For 11 crystals that contain tantalum, the table gives the Debye temperature and minimum optical phonon frequency obtained from PET-MAD-S 1.6 calculations in UPET. The mean atomic mass is not a calculated result but follows from the formula.

```
crystal,structure,elastic Debye temperature (K),mean atomic mass (u),min. optical phonon at Γ (cm⁻¹)
Ti2Ta2VC5,R-3m,632,56.9,88
TiTaNbC3,I4mm,646,59.6,122
TaCu3S4,I-42m,241,62.5,61
Ta2NbWO8,P2/m,492,63.9,76
HfTaNb2N4,P3m1,631,75.2,103
TaNbWC3,I4mm,480,82.3,47
Ta3Al5,Pmmm,413,84.7,106
Hf2Ta3C5,R-3m,490,96.0,78
TiTaMo2,P2/m,298,105.2,125
Ta3Nb2,I4/mmm,176,145.7,72
Ta3AgPtW3,Pmmm,272,174.7,59
```

Where the mean atomic mass is higher, the Debye temperature is usually lower. An exception is Hf2Ta3C5 against TaCu3S4: Hf2Ta3C5 has the higher mean atomic mass of the two (96.0 u against 62.5 u), yet its Debye temperature of 490 K is higher than that of TaCu3S4 (241 K). At 646 K, the Debye temperature of TiTaNbC3 is the highest in the set. That of Ta3Nb2, 176 K, is the lowest. Of the entries, 4 contain carbon, and their mean Debye temperature is 562 K, compared with 360 K for the remaining crystals. It remains open from calculations of this kind whether all these crystals can be made, since some exist only on paper.